Table of gap between filled and empty levels and change in volume per atom for phosphorus-doped crystals

Calculations with HSE06 in the unnamed plane-wave code yield the gap between filled and empty levels and change in volume per atom of the 11 phosphorus-doped crystals in the table.

| crystal | crystal structure | defect | gap between filled and empty levels (eV) | change in volume (%) |
|---|---|---|---|---|
| BeO | P4_2/mnm | P-doped, cell of 32 atoms | 2.031 | 6.8 |
| CaGe2O5 | Pbam | P-doped, cell of 32 atoms | 1.784 | 5.1 |
| BaGeB2O6 | R-3 | P-doped, cell of 40 atoms | 2.629 | 3.9 |
| Sc2Ge2O7 | C2/m | P-doped, cell of 33 atoms | 2.075 | 3.8 |
| Sc2O3 | C2/m | P-doped, cell of 45 atoms | 1.388 | 3.0 |
| Al2O3 | C2/m | P-doped, cell of 60 atoms | 1.588 | 2.3 |
| BiFeO3 | R3c | P-doped, cell of 40 atoms | 3.032 | 1.2 |
| BaAl2Se2S2 | Cccm | P-doped, cell of 28 atoms | 1.330 | 0.4 |
| Mg6Se5S | C2/m | P-doped, cell of 48 atoms | 0.000 | 0.3 |
| Ca3SiO | Imma | P-doped, cell of 40 atoms | 0.000 | -0.6 |
| ZnCu2GeSe4 | I-42m | P-doped, cell of 32 atoms | 0.000 | -0.9 |

As a tendency, crystals whose gap between filled and empty levels is larger also have a larger change in volume per atom. An exception is P-doped BiFeO3: its gap between filled and empty levels is larger than that of P-doped CaGe2O5 (3.032 eV against 1.784 eV), yet its change in volume per atom is smaller (1.2 % against 5.1 %). The mean gap between filled and empty levels is 0.443 eV for the 3 crystals that contain selenium and 1.816 eV for all others.